Each row of the table is one of 19 crystals that contain tin, with its minimum optical phonon frequency, maximum zone-centre phonon frequency without LO shift, mean nearest-neighbour distance and shear modulus as obtained from PET-MAD-S 1.6+D3(BJ) calculations in UPET 0.3.1.

```
crystal     structure  min. optical phonon at Γ (cm⁻¹)  max. phonon at Γ, no LO shift (cm⁻¹)  mean nearest-neighbour distance (Å)  shear modulus (GPa)
TiSn4S10         C2/m                            -26.8                                361.67                               2.5244                 22.4
Sn4Se3S5         P3m1                             17.7                                354.41                               2.6200                 21.6
Sn4SeS7          P3m1                             19.1                                368.34                               2.5843                 22.3
TiSn2Se2S4      P-3m1                             20.9                                352.05                               2.5577                 22.9
Sn3Se2S4         P3m1                             22.9                                354.99                               2.6083                 21.6
Zr3SnSe6S2         Pm                             24.3                                317.22                               2.6246                 21.1
CdAg2SnTe4      I-42m                             25.6                                177.65                               2.7772                  9.9
HfSnSe2S2       P-3m1                             28.2                                359.34                               2.6183                 25.4
TiSnS4           P3m1                             29.0                                386.36                               2.4958                 23.5
GeSnSb4Te8         Cm                             33.9                                181.68                               2.9715                 17.2
CsRbSnF6         P3m1                             61.3                                553.81                               2.2040                 15.2
Sn4SeS7            Pm                             67.8                                345.34                               2.5753                 22.2
HfSiSn2O8        Cmmm                             85.4                                828.82                               1.9091                122.2
GeSnS4           P2/m                             89.5                                378.61                               2.4559                 22.2
PtSnSe2S2          Pm                             90.9                                311.21                               2.4741                 26.3
Ru4Ge3Sn           R3                            101.7                                285.96                               2.4726                 70.9
SiGeSn2O8        Cmmm                            132.7                                839.31                               1.8553                128.9
Si2SnN4          Imma                            132.7                                899.89                               1.8566                199.6
SnS2        CdI2 type                            203.2                                353.70                               2.5704                 22.8
```

In this table, a higher maximum zone-centre phonon frequency without LO shift mostly goes along with a smaller mean nearest-neighbour distance. One exception is HfSnSe2S2 compared with Ru4Ge3Sn: its maximum zone-centre phonon frequency without LO shift is higher, 359.34 cm⁻¹ against 285.96 cm⁻¹, but its mean nearest-neighbour distance of 2.6183 Å is larger than the 2.4726 Å of Ru4Ge3Sn. Likewise, Sn4SeS7 (P3m1) has a higher maximum zone-centre phonon frequency without LO shift than PtSnSe2S2 (368.34 cm⁻¹ and 311.21 cm⁻¹), while its mean nearest-neighbour distance is larger than that of PtSnSe2S2 (2.5843 Å and 2.4741 Å).

By convention, the phonon frequencies in this table are given as negative when they are imaginary. A structure with such a frequency is not stable in its present form. It should be kept in mind that some of these crystals exist only on paper, and calculations of this kind cannot show whether all of them can be made.